**The defect formation energy and outward shift of the neighbours of selenium vacancies**

The table below lists the defect formation energy and outward shift of the neighbours of 7 selenium vacancies, all calculated with PET-OMAD-S in UPET.

```
crystal      crystal structure                                                       defect  defect formation energy (eV)  mean outward shift of neighbours (Å)
ScBiTeSeS                    –  Se vacancy (next to 2 Bi and 1 Sc), sheet, cell of 19 atoms                           1.8                                 -0.02
TaSe2                        –                          Se vacancy, sheet, cell of 35 atoms                           1.9                                  0.40
Al3InHg2Se8                 C2                   Se vacancy (site 1 of 4), cell of 27 atoms                           2.2                                 -0.32
MgPbTeSe                   R3m                                 Se vacancy, cell of 27 atoms                           2.6                                 -0.02
Nb2Se3                  P2_1/m                   Se vacancy (3-fold site), cell of 29 atoms                           2.8                                 -0.06
Zn2SeS                     R3m                                 Se vacancy, cell of 27 atoms                           3.1                                 -0.33
OsSe2                     Pa-3                                 Se vacancy, cell of 23 atoms                           3.9                                  0.03
```

In this table there is no clear relation between the defect formation energy and the outward shift of the neighbours. For the defect formation energy, the extremes are the Se vacancy in OsSe2 (3.9 eV) and the Se vacancy in ScBiTeSeS (1.8 eV), the former being the highest and the latter the lowest.

The defects are neutral, and their energies refer to atoms exchanged with the pure elements.